# Crystals of space group P4/nmm: elastic constant C11, elastic constant C12, minimum optical phonon frequency and formation energy

Calculated values of elastic constant C11, elastic constant C12, minimum optical phonon frequency and formation energy follow for 16 crystals of space group P4/nmm. Method: PET-OMAD-S. Program: UPET 0.3.1.

| crystal | C11 (GPa) | C12 (GPa) | min. optical phonon at Γ (cm⁻¹) | formation energy (eV/atom) |
|---|---|---|---|---|
| TiPbN2 | 220.9 | 127.0 | 11.6 | -0.738 |
| NaAgTe | 57.0 | 7.8 | 27.6 | -0.510 |
| AlAgSi | 115.0 | 69.3 | 30.6 | 0.148 |
| LiAl2Cd2 | 34.1 | 64.6 | 36.1 | 0.069 |
| CuAgSe | 116.0 | 67.4 | 46.1 | -0.039 |
| YCuAs2 | 171.7 | 62.9 | 47.9 | -0.875 |
| KPbSb | 23.2 | 20.5 | 51.7 | -0.267 |
| KLiTe | 38.8 | 8.0 | 66.7 | -1.075 |
| TiTa2N | 273.0 | 145.4 | 69.9 | -0.910 |
| PdMoGe | 203.5 | 200.0 | 73.9 | -0.169 |
| HfAgSi2 | 206.5 | 127.9 | 75.2 | -0.389 |
| LiBe2SiGe | 126.8 | 53.6 | 87.0 | 0.010 |
| V2Pd | 242.1 | 159.8 | 91.3 | -0.190 |
| CaSiBN | 165.6 | 92.8 | 120.0 | -0.665 |
| ZrTaSi | 176.8 | 184.5 | 127.0 | -0.756 |
| MgAlSi | 89.3 | 35.0 | 147.5 | -0.025 |

- The elastic constant C11 ranges from 23.2 GPa for KPbSb to 273.0 GPa for TiTa2N.
- Sorting by elastic constant C11 roughly sorts by elastic constant C12 too. A higher elastic constant C11 mostly means a higher elastic constant C12.
- TiPbN2 and ZrTaSi go against this. TiPbN2 has the higher elastic constant C11 (220.9 GPa against 176.8 GPa), yet its elastic constant C12 is lower: 127.0 GPa against 184.5 GPa.
- The same kind of exception occurs for YCuAs2 and AlAgSi. YCuAs2 has the higher elastic constant C11, 171.7 GPa compared with 115.0 GPa. Its elastic constant C12, however, is lower, 62.9 GPa compared with 69.3 GPa.